The densities of states near the Fermi level shown for these 10 crystals that contain iridium come from SCAN calculations run in VASP 6.6.1. The crystal structures were relaxed with PBE beforehand. Mean atomic masses come from the chemical formulas, not from the calculations.

| crystal | mean atomic mass (u) | DOS within 0.2 eV of the Fermi level (states/eV per atom) |
|---|---|---|
| NiIrSi (half-Heusler) | 93.0 | 0.829 |
| PtIrSi2 (Pmn2_1) | 110.9 | 0.127 |
| CoIr2Si6 (I4/mmm) | 68.0 | 0.351 |
| IrRu2 (Immm) | 131.5 | 0.933 |
| Ir6Si2Ge (P-62m) | 142.5 | 0.886 |
| IrO2 (rutile) | 74.7 | 0.490 |
| IrRuSi4 (R-3m) | 67.6 | 0.519 |
| NiIrGe2 (Pmn2_1) | 99.0 | 0.178 |
| Li2IrOsO6 (R-3) | 49.2 | 0.424 |
| NiIrSi2 (Pmn2_1) | 76.8 | 0.163 |

At 0.933 states/eV per atom, the density of states near the Fermi level of IrRu2 is the highest in the table. That of PtIrSi2, at 0.127 states/eV per atom, is the lowest. Sorting the table by density of states near the Fermi level leaves the mean atomic mass without a clear pattern.